Results for films with (001) faces: work function, band gap and mean nearest-neighbour distance

For 10 films with (001) faces, the table gives the work function, band gap and mean nearest-neighbour distance as calculated with PBE+D3(BJ) in CP2K 2026.2.

```
crystal       crystal structure                     film  work function (eV)  band gap (eV)  mean nearest-neighbour distance (Å)
Al3CuSn(001)                  –  12 Å, Sn at the surface                 4.0            0.0                                 2.69
LaAs(001)             rock salt                    9.3 Å                 3.5            0.0                                 3.03
CaSi(001)                  Cmcm                    5.8 Å                 3.4            0.0                                 2.73
CuSb(001)                     –   7 Å, Sb at the surface                 3.1            0.0                                 2.53
SrCuO2(001)                Cmcm                    5.9 Å                 3.4            0.0                                 2.05
Cu(001)                       –   7 Å, Cu at the surface                 4.6            0.0                                 2.53
AlCu(001)                     –   7 Å, Al at the surface                 4.5            0.0                                 2.53
Al3InCu(001)                  –  12 Å, In at the surface                 3.9            0.0                                 2.66
Al4Cu(001)                    –  12 Å, Al at the surface                 4.2            0.0                                 2.63
CuSn(001)                     –   7 Å, Sn at the surface                 3.9            0.0                                 2.53
```

Across these crystals, the mean nearest-neighbour distance gives no clear indication of the work function. No crystal in the table exceeds the mean nearest-neighbour distance of LaAs(001) (3.03 Å), and none falls below that of SrCuO2(001) (2.05 Å).